**Volume per atom, net spin moment per atom outside the frozen 4f shells and band gap on the k-point mesh computed for crystals that contain iron**

For 6 crystals that contain iron we compute the volume per atom, net spin moment per atom outside the frozen 4f shells and band gap on the k-point mesh with PBE+U, using VASP, and collect the results in the table below. Zero stands for any gap under 0.1 eV. The mean atomic mass does not come from the calculations. It follows directly from the formula.

```
crystal,structure,volume per atom (Å³),mean atomic mass (u),"net moment per atom, without frozen 4f (μB)",gap on the k-point mesh (eV)
Sm3TbFe4O12,P-42m,11.73,51,0.0,3.08
SmFeB3O7,Cmme,9.28,29,0.0,2.98
LaDyFe2O6,Pmc2_1,12.03,51,0.0,2.82
PrFe4Co3O12,Im-3,10.53,37,0.2,0.43
Sr4Tm2Fe7O15,Cmmm,13.64,47,1.1,0.14
GdTbFe8B2,P6/mmm,13.09,65,0.7,0.00
```

The table shows a general tendency for the band gap on the k-point mesh to drop as the net spin moment per atom outside the frozen 4f shells grows. One exception concerns Sr4Tm2Fe7O15 and GdTbFe8B2: Sr4Tm2Fe7O15 has the larger net spin moment per atom outside the frozen 4f shells, 1.1 μB compared with 0.7 μB, but its band gap on the k-point mesh, 0.14 eV, is larger than the 0.00 eV of GdTbFe8B2. Sm3TbFe4O12 shows the largest band gap on the k-point mesh in the table (3.08 eV), while GdTbFe8B2 shows the smallest (0.00 eV).